# Crystals of space group I-4m2: Poisson's ratio and transverse speed of sound

For 9 crystals of space group I-4m2, the Poisson's ratio and transverse speed of sound were calculated with PET-OMAD-S+D3(BJ), using UPET 0.3.1, and the results are collected in the following table.

```
crystal      Poisson's ratio  transverse speed of sound (km/s)
AlGa2N3                 0.27                             4.428
AlGa2As3                0.28                             2.749
AlGa2P3                 0.28                             3.472
AlGa2Sb3                0.28                             2.266
Al2BSbAs2               0.29                             2.874
Ga4InN5                 0.29                             3.616
Ga4InSb3As2             0.30                             2.099
MgZn3Cd4Te8             0.34                             1.677
Mg3ZnCd4Te8             0.37                             1.532
```

Of the crystals listed, AlGa2N3 has the highest transverse speed of sound, 4.428 km/s, and Mg3ZnCd4Te8 the lowest, 1.532 km/s. A tendency can be seen in the table: a higher transverse speed of sound mostly comes with a lower Poisson's ratio. Not every pair follows this pattern. For Ga4InN5 the transverse speed of sound is 3.616 km/s and for AlGa2As3 it is 2.749 km/s, so Ga4InN5 has the higher transverse speed of sound, yet the Poisson's ratio of Ga4InN5, 0.29, is higher than the 0.28 of AlGa2As3.